PBEsol+D3(BJ) calculations in GPAW gave the minimum direct gaps listed here for 6 crystals of four elements. All crystal structures had been relaxed with another method, PBE+D3(BJ), before these runs. Mean atomic masses come from the formulas, not from the calculations.

```
crystal       structure  minimum direct gap (eV)  mean atomic mass (u)
BiSb3Te4Se2          Pm                      0.2                 124.3
Bi2Sb4Te3Se6       C2/m                      0.3                 117.4
BiSb3Te3S3           Cm                      0.4                 105.3
AlB3PN3            Pmm2                      1.4                  16.6
SbAsI3Cl3            P3                      2.4                  85.5
LiBiBr2Cl2         Cmmm                      2.8                  74.4
```

LiBiBr2Cl2 has the largest minimum direct gap in the table, 2.8 eV, and BiSb3Te4Se2 the smallest minimum direct gap, 0.2 eV. Minimum direct gap and mean atomic mass mostly run opposite: a larger minimum direct gap usually comes with a lower mean atomic mass. Not all crystals follow this. SbAsI3Cl3 has a larger minimum direct gap than AlB3PN3 (2.4 eV against 1.4 eV) but a higher mean atomic mass (85.5 u against 16.6 u).